# A comparison of Young's modulus and elastic constant C11 among crystals that contain oxygen

For 13 crystals that contain oxygen, the Young's modulus and elastic constant C11 were calculated with PBEsol using SIESTA, and the results are collected in the following table.

```
crystal                   Young's modulus (GPa)  C11 (GPa)
CrWO6 (P4/mmm)                           307.07        592
HfO2 (fluorite)                          244.75        564
LiTaO2 (P6_3/mmc)                        294.45        483
BaWO3 (cubic perovskite)                 266.85        398
NaAlO2 (R-3m)                            239.47        329
SrFeO2 (P4/mmm)                          195.85        259
PbAs2O6 (P-31m)                          144.79        255
LiTaO3 (R3c)                             217.91        238
LiNbO3 (R-3)                             113.09        219
Ca3SiO (Pm-3m)                           130.75        142
Ag2WO4 (spinel)                           38.63        117
CdO (P4_2/mnm)                            42.91         97
K3IO (Pm-3m)                              35.79         44
```

In these crystals, a higher elastic constant C11 generally goes along with a higher Young's modulus. A counterexample is provided by HfO2, whose elastic constant C11 of 564 GPa is higher than the 483 GPa of LiTaO2, while its Young's modulus of 244.75 GPa is lower than that of LiTaO2, which is 294.45 GPa. Among all entries, the highest Young's modulus is found for CrWO6 and the lowest Young's modulus for K3IO, with values of 307.07 GPa and 35.79 GPa respectively.